### Calculated density of states near the Fermi level and mean nearest-neighbour distance for crystals that contain zirconium

The table below lists the density of states near the Fermi level and mean nearest-neighbour distance of 14 crystals that contain zirconium, which I calculated with PBE+D3(BJ) in GPAW 26.7.0.

| crystal | DOS within 0.2 eV of the Fermi level (states/eV per atom) | mean nearest-neighbour distance (Å) |
|---|---|---|
| ZrMoTeS3 (P3m1) | 0.623 | 2.541 |
| ZrWTe2Se2 (P2/m) | 0.556 | 2.660 |
| ZrVAs2Cl2 (Pm) | 0.521 | 2.496 |
| ZrTaSe4 (P2/m) | 0.370 | 2.615 |
| ZrSnSe2S2 (P3m1) | 0.347 | 2.616 |
| ZrPtTe2Se2 (P2/m) | 0.323 | 2.656 |
| ZrHfTaSe6 (Cm) | 0.321 | 2.628 |
| ZrHfAs2Br2 (P2/m) | 0.294 | 2.675 |
| Zr2Te2SeS (P3m1) | 0.224 | 2.721 |
| ZrSnSe2S2 (Cm) | 0.184 | 2.603 |
| ZrSnSe2S2 (Pm) | 0.166 | 2.581 |
| ZrPtTe2Se2 (Pm) | 0.155 | 2.613 |
| ZrPt2SeS5 (P3m1) | 0.135 | 2.463 |
| ZrSe3 (P2_1/m) | 0.104 | 2.559 |

There is no consistent pattern linking density of states near the Fermi level to mean nearest-neighbour distance among these entries. I find the largest mean nearest-neighbour distance for Zr2Te2SeS, 2.721 Å, and the smallest mean nearest-neighbour distance for ZrPt2SeS5, 2.463 Å. Whether all of these crystals can actually be made is not something these calculations show. Some of them exist only on paper.